The table below lists density of states near the Fermi level and Fermi velocity for 12 crystals of space group R-3m, calculated with RPBE in Elk. Structural relaxation was done separately, with PBE, before these runs. The mean atomic mass column is derived from the formula and was not calculated.

| crystal | DOS within 0.2 eV of the Fermi level (states/eV per atom) | mean atomic mass (u) | mean Fermi velocity (×10⁵ m/s) |
|---|---|---|---|
| LaSm | 4.250 | 144.63 | 1.049 |
| TiAl | 1.116 | 37.42 | 2.782 |
| ZrAl | 0.879 | 59.10 | 4.039 |
| TaWGe2 | 0.848 | 127.51 | 3.797 |
| NbAl | 0.734 | 59.94 | 4.718 |
| TaAl | 0.639 | 103.97 | 4.748 |
| Hg2SeS | 0.499 | 128.05 | 4.899 |
| TaWC2 | 0.379 | 97.20 | 7.372 |
| TaNbC2 | 0.349 | 74.47 | 7.313 |
| TiNbC2 | 0.319 | 41.20 | 6.093 |
| Zn2SeS | 0.195 | 60.45 | 3.744 |
| NbAlC2 | 0.183 | 35.98 | 6.767 |

Fermi velocity generally runs against density of states near the Fermi level: crystals whose density of states near the Fermi level is higher mostly have a lower Fermi velocity. TaAl and Zn2SeS run against this tendency. TaAl has the higher density of states near the Fermi level, 0.639 states/eV per atom against 0.195 states/eV per atom, yet its Fermi velocity is higher: 4.748 ×10⁵ m/s against 3.744 ×10⁵ m/s. The same deviation appears for TaWC2 and TiNbC2. With 0.379 states/eV per atom against 0.319 states/eV per atom, the density of states near the Fermi level of TaWC2 is higher. Its Fermi velocity, 7.372 ×10⁵ m/s, is nevertheless higher than that of TiNbC2, 6.093 ×10⁵ m/s.